### Results for crystals of space group P-62m that contain germanium: lattice parameter c, net spin moment per atom, density and density of states near the Fermi level

Calculations with PBEsol in the unnamed code gave the lattice parameter c, net spin moment per atom, density and density of states near the Fermi level of 11 crystals of space group P-62m that contain germanium. These values are collected in the table.

| crystal | c (Å) | net moment per atom (μB) | density (g/cm³) | DOS within 0.2 eV of the Fermi level (states/eV per atom) |
|---|---|---|---|---|
| TiCoGe | 3.72 | 0.0 | 7.491 | 0.802 |
| FeMoGe | 3.69 | 0.6 | 9.321 | 0.959 |
| Fe6Ge2C | 2.89 | 1.3 | 8.462 | 0.762 |
| VFeGe | 3.25 | 0.5 | 7.891 | 0.652 |
| GaFe6Ge2 | 2.69 | 1.4 | 8.560 | 0.869 |
| HfMnGe | 3.77 | 0.7 | 10.939 | 0.865 |
| MnPdGe | 3.00 | 1.1 | 9.111 | 0.359 |
| Fe6Ge2B | 2.94 | 1.4 | 8.253 | 0.550 |
| TaFeGe | 3.73 | 0.0 | 12.494 | 0.776 |
| CrFeGe | 3.32 | 0.9 | 8.096 | 0.879 |
| AlFe6Ge2 | 2.66 | 1.3 | 7.928 | 0.840 |

In most pairs of crystals, the one with the larger net spin moment per atom has the smaller lattice parameter c. Check HfMnGe and TiCoGe for yourself. HfMnGe has the larger net spin moment per atom (0.7 μB, against 0.0 μB for TiCoGe), yet its lattice parameter c (3.77 Å) is larger than that of TiCoGe (3.72 Å).